On the longitudinal speeds of sound of crystals that contain hafnium

For 16 crystals that contain hafnium, the table gives the longitudinal speeds of sound. The values come from calculations with PBEsol, carried out in GPAW 26.7.0. The mean atomic mass is not a result of the calculations. It follows directly from the formula.

| crystal | mean atomic mass (u) | longitudinal speed of sound (km/s) |
|---|---|---|
| ZrHf3Pt4Ge4 (P-43m) | 141.5 | 4.51 |
| HfFe2MoSb2 (R3m) | 104.9 | 5.30 |
| HfZn2 (cubic Laves) | 103.1 | 4.41 |
| HfNi2 (cubic Laves) | 98.6 | 5.13 |
| HfSiSe (P4/nmm) | 95.2 | 5.20 |
| ZrHf3N4 (P-6m2) | 85.3 | 6.47 |
| HfNbC2 (P4/nmm) | 73.9 | 7.32 |
| HfSnS4 (I-4) | 70.9 | 2.20 |
| HfO2 (Pa-3) | 70.2 | 6.23 |
| SrHfO3 (cubic perovskite) | 62.8 | 6.46 |
| HfSnO4 (Cmmm) | 60.2 | 6.46 |
| HfGeO4 (Cmmm) | 52.5 | 7.00 |
| HfGeO4 (P-42_1m) | 52.5 | 6.92 |
| Y2HfB6 (R-3m) | 46.8 | 8.07 |
| Sr3HfTi2O9 (P-3m1) | 45.4 | 7.33 |
| HfSiO4 (Cmmm) | 45.1 | 7.73 |

The longitudinal speed of sound and the mean atomic mass broadly run in opposite directions. The tendency does not hold for HfFe2MoSb2 and HfSnS4. Although the longitudinal speed of sound is higher for HfFe2MoSb2, at 5.30 km/s compared with 2.20 km/s, its mean atomic mass of 104.9 u is higher than the 70.9 u of HfSnS4. The comparison of HfNbC2 and HfSnO4 likewise runs against the tendency. HfNbC2 has a longitudinal speed of sound of 7.32 km/s, which is higher than the 6.46 km/s of HfSnO4. Its mean atomic mass of 73.9 u is nevertheless higher than the 60.2 u of HfSnO4. The longitudinal speed of sound ranges from 2.20 km/s for HfSnS4 to 8.07 km/s for Y2HfB6.

The calculations leave open whether each of these crystals can be made. Some exist only as proposals on paper.